# Crystals of space group P4/mmm: formation energy, bulk modulus, shear modulus and elastic constant C13

The following 9 crystals of space group P4/mmm are listed with their formation energy, bulk modulus, shear modulus and elastic constant C13, as calculated with SevenNet-0 in the program SevenNet 0.13.0.

```
crystal,formation energy (eV/atom),bulk modulus (GPa),shear modulus (GPa),C13 (GPa)
Cs6IBrO2,-1.30,16,7.5,10
CaCuS2,-0.96,55,15.9,15
TiTaW2,-0.21,210,36.8,182
TaNbPb2O6,-2.02,163,53.2,94
CaNb2PbO6,-2.34,165,53.4,93
SrNb2PbO6,-2.39,169,59.1,98
MnAl2Ir,-0.65,179,63.8,146
BaNb2PbO6,-2.39,162,64.9,98
Ba2NbSnO6,-2.52,116,71.6,64
```

Of the crystals in the table, TiTaW2 has the highest bulk modulus at 210 GPa, and Cs6IBrO2 has the lowest, at 16 GPa. There is a tendency for a higher bulk modulus to go with a higher elastic constant C13. One counterexample is CaNb2PbO6, whose bulk modulus of 165 GPa is higher than that of BaNb2PbO6 (162 GPa), although its elastic constant C13, 93 GPa, is lower than the 98 GPa of BaNb2PbO6.